**Crystals of four elements: calculated maximum zone-centre phonon frequency without LO shift and volume per atom**

For 9 crystals of four elements, we calculated the maximum zone-centre phonon frequency without LO shift and volume per atom using PET-MAD-S 1.6 as implemented in UPET, and the results are collected here.

```
crystal      structure  max. phonon at Γ, no LO shift (cm⁻¹)  volume per atom (Å³)
BaSrBrN            R3m                                355.96                26.917
MgInS2I           P2/m                                354.18                26.882
Y2ScAlN4           R3m                                657.95                12.213
Al2GaBSb4         P3m1                                534.42                26.429
TaSiSnC           P3m1                                920.29                16.695
Sb2As2Te5Se         Pm                                202.37                30.803
ZrHfTaSi            Pm                                421.06                19.167
ZrHfVN3           P3m1                                578.76                10.841
Ta2Mo2Si7Ge       P4mm                                406.96                13.946
```

In this set, the volume per atom spans 10.841 Å³ (ZrHfVN3) to 30.803 Å³ (Sb2As2Te5Se). As a general tendency, the maximum zone-centre phonon frequency without LO shift is lower in crystals whose volume per atom is larger. The trend does not hold for Al2GaBSb4 and Ta2Mo2Si7Ge. Although Al2GaBSb4 has the larger volume per atom (26.429 Å³ versus 13.946 Å³), its maximum zone-centre phonon frequency without LO shift of 534.42 cm⁻¹ is higher than the 406.96 cm⁻¹ of Ta2Mo2Si7Ge. TaSiSnC and ZrHfVN3 do not follow the tendency either, since TaSiSnC has the larger volume per atom (16.695 Å³ vs. 10.841 Å³) while its maximum zone-centre phonon frequency without LO shift is higher than that of ZrHfVN3 (920.29 cm⁻¹ vs. 578.76 cm⁻¹).